Ionisation energy, minimum direct gap and electron affinity of films with (11-20) faces

Below are the calculated ionisation energy, minimum direct gap and electron affinity of 6 films with (11-20) faces. The calculations used BEEF-vdW as implemented in VASP 6.6.1. The calculations start from structures that had previously been relaxed with HSE06.

| crystal | crystal structure | film | ionisation energy (eV) | minimum direct gap (eV) | electron affinity (eV) |
|---|---|---|---|---|---|
| InHgPSe(11-20) | R3m | 6.3 Å | 5.617 | 1.04 | 4.58 |
| In4AsP3(11-20) | R3m | 10.5 Å | 5.356 | 0.99 | 4.36 |
| AlBPN(11-20) | P3m1 | 6.3 Å | 5.556 | 2.03 | 3.53 |
| KZnP(11-20) | P6_3/mmc | 8.1 Å | 3.993 | 1.24 | 2.76 |
| Mg3N2(11-20) | R-3c | 10.8 Å | 3.200 | 0.49 | 2.71 |
| La2MgHfO6(11-20) | R-3 | 5.7 Å | 5.803 | 3.39 | 2.54 |

There is a general tendency for a larger minimum direct gap to go with a higher ionisation energy. The comparison of AlBPN(11-20) with InHgPSe(11-20) runs against the tendency: the minimum direct gap of AlBPN(11-20) is larger (2.03 eV against 1.04 eV), whereas its ionisation energy is lower (5.556 eV against 5.617 eV). The largest minimum direct gap in the table belongs to La2MgHfO6(11-20) (3.39 eV), the smallest to Mg3N2(11-20) (0.49 eV).